Overview of elastic constant C11, minimum optical phonon frequency and elastic constant C12 for crystals of space group P3m1

I've put the elastic constant C11, minimum optical phonon frequency and elastic constant C12 of 13 crystals of space group P3m1 into the table below. The figures come from PET-OMat-S calculations run in UPET 0.3.1.

```
crystal,C11 (GPa),min. optical phonon at Γ (cm⁻¹),C12 (GPa)
CoNiPd,314,92.65,131.6
VCoRuSi6,176,110.21,127.0
Ta2NbVSi2,218,39.83,115.0
ZnSnN2,228,95.11,93.0
Cu2AuSn,84,40.25,90.6
In3NiPd,128,88.04,66.7
In8P3N5,131,28.13,55.9
MgCd2HgS4,77,25.71,45.0
AlGaSbP3,97,43.84,42.0
ZnCdSe2,73,42.47,37.1
Al3Ga3Sb5P,88,30.57,32.9
Ga2InBSb4,75,14.71,32.2
Cd2PbTe3,37,13.51,26.1
```

If you compare two crystals, the one with the higher elastic constant C12 usually has the higher minimum optical phonon frequency as well. Take Ta2NbVSi2 and In3NiPd, which do not fit: the elastic constant C12 of Ta2NbVSi2 is higher (115.0 GPa, against 66.7 GPa for In3NiPd), whilst its minimum optical phonon frequency is lower (39.83 cm⁻¹, against 88.04 cm⁻¹). The mean minimum optical phonon frequency is 27.23 cm⁻¹ for the 3 crystals that contain cadmium and 58.33 cm⁻¹ for all the others. Of all the crystals here, VCoRuSi6 has the highest minimum optical phonon frequency (110.21 cm⁻¹) and Cd2PbTe3 the lowest (13.51 cm⁻¹).